We calculate bulk modulus and elastic constant C13 for 8 crystals of space group P4/mmm with PET-OMat-S, running UPET, and list the results below.

```
crystal       bulk modulus (GPa)  C13 (GPa)
FeCo2SnB                     174         78
MnFeCo2                      159        117
Mn6Co2CN                     111         56
InCu2Au                      108         99
Sr2CrCuO4                    105         35
Ca2MgNiO6                    104         54
Y2CoAg                        71         52
Cs2CdPbBr5Cl                  22         10
```

The elastic constant C13 is highest for MnFeCo2 (117 GPa) and lowest for Cs2CdPbBr5Cl (10 GPa). The table shows the bulk modulus mostly following the elastic constant C13: higher elastic constant C13, higher bulk modulus. Not every pair follows the pattern. For MnFeCo2 and FeCo2SnB, the elastic constants C13 are 117 GPa and 78 GPa, so MnFeCo2 has the higher elastic constant C13, yet the bulk moduli are 159 GPa and 174 GPa, and the bulk modulus of MnFeCo2 is the lower one.